Computed band gap, minimum optical phonon frequency and maximum zone-centre phonon frequency without LO shift for crystals that contain fluorine

The table lists the band gap, minimum optical phonon frequency and maximum zone-centre phonon frequency without LO shift of 10 crystals that contain fluorine, all calculated with LDA in GPAW.

| crystal | structure | band gap (eV) | min. optical phonon at Γ (cm⁻¹) | max. phonon at Γ, no LO shift (cm⁻¹) |
|---|---|---|---|---|
| SrF2 | fluorite | 7.0 | 239 | 303.1 |
| BaLiF3 | cubic perovskite | 6.6 | 154 | 445.6 |
| LuF3 | P-3m1 | 6.3 | 128 | 460.6 |
| CaClF | half-Heusler | 6.0 | 136 | 280.2 |
| BaClF | half-Heusler | 5.8 | 102 | 218.6 |
| SrClF | half-Heusler | 5.8 | 121 | 245.3 |
| NaInF4 | R-3m | 4.3 | 121 | 485.1 |
| PbF2 | fluorite | 4.2 | 121 | 259.4 |
| CsCdF3 | cubic perovskite | 3.1 | 84 | 411.8 |
| Cs2TlBiF6 | Fm-3m | 2.3 | -91 | 470.1 |

Crystals with a larger band gap tend to have a higher minimum optical phonon frequency as well. Compare BaClF with PbF2: the band gap of BaClF, 5.8 eV, exceeds that of PbF2, 4.2 eV, yet the minimum optical phonon frequency of BaClF, 102 cm⁻¹, is lower than the 121 cm⁻¹ of PbF2. At the top of the range in band gap stands SrF2 with 7.0 eV. At the bottom stands Cs2TlBiF6 with 2.3 eV.

Whenever the table gives a negative phonon frequency, it represents an imaginary one, and the corresponding structure is not stable in this form.